For 8 point defects in crystals that contain potassium, we calculated maximum atomic spin moment and gap between filled and empty levels with r2SCAN+rVV10 in the unnamed code. The results are in the table.

```
crystal,crystal structure,defect,max. spin moment of an atom (μB),gap between filled and empty levels (eV)
KMgF3,cubic perovskite,"K vacancy, cell of 39 atoms",0.0,0.000
K2Al2Sb2O7,P-3m1,"Si-doped, cell of 26 atoms",0.1,2.064
K3TaO8,I-42m,"Sr-doped, cell of 24 atoms",0.1,0.000
KCSN,Pbcm,"O-doped, cell of 32 atoms",0.2,1.787
K2BrClO6,R3m,"Se-doped, cell of 40 atoms",0.2,0.557
KSrCO3F,P-6m2,"P-doped, cell of 42 atoms",0.2,1.313
KLi4NbO5,P-1,"Mo-doped, cell of 44 atoms",0.4,0.977
KNiF3,cubic perovskite,"Ni vacancy, cell of 39 atoms",1.7,0.000
```

In this set, the gap between filled and empty levels does not follow the maximum atomic spin moment in any clear way.